# Transverse speed of sound, elastic constant C44 and elastic constant C12 for crystals that contain silicon

Here we collect 9 crystals that contain silicon. For each one the table gives the transverse speed of sound, elastic constant C44 and elastic constant C12, calculated with PET-MAD-S 1.6 using UPET.

\begin{tabular}{lrrr}
\hline
crystal & transverse speed of sound (km/s) & C44 (GPa) & C12 (GPa) \\
\hline
Si3Pb3N8 (R3) & 2.5 & 46.71 & 93 \\
Ti3W2Si3 (P6\_3/mcm) & 3.6 & 79.48 & 146 \\
HfWSi (P3m1) & 2.2 & 102.40 & 84 \\
Be2SiSnSb4 (I-4) & 2.6 & 44.20 & 40 \\
FeSi (P2\_13) & 4.5 & 144.62 & 136 \\
Si4GeC5 (R3m) & 6.7 & 150.10 & 92 \\
SiPb3 (R3m) & 1.3 & 13.17 & 30 \\
RuSi (CsCl type) & 3.9 & 113.39 & 124 \\
TiW2Si5Ge (I4mm) & 4.1 & 173.36 & 128 \\
\hline
\end{tabular}

Among these crystals, Si4GeC5 has the highest transverse speed of sound (6.7 km/s) and SiPb3 the lowest (1.3 km/s). Crystals with a higher elastic constant C44 tend to have a higher transverse speed of sound as well, though not in every case. Not every pair follows this. For HfWSi the elastic constant C44 is 102.40 GPa and the transverse speed of sound is 2.2 km/s. For Be2SiSnSb4 they are 44.20 GPa and 2.6 km/s. So the higher elastic constant C44 here comes with the lower transverse speed of sound.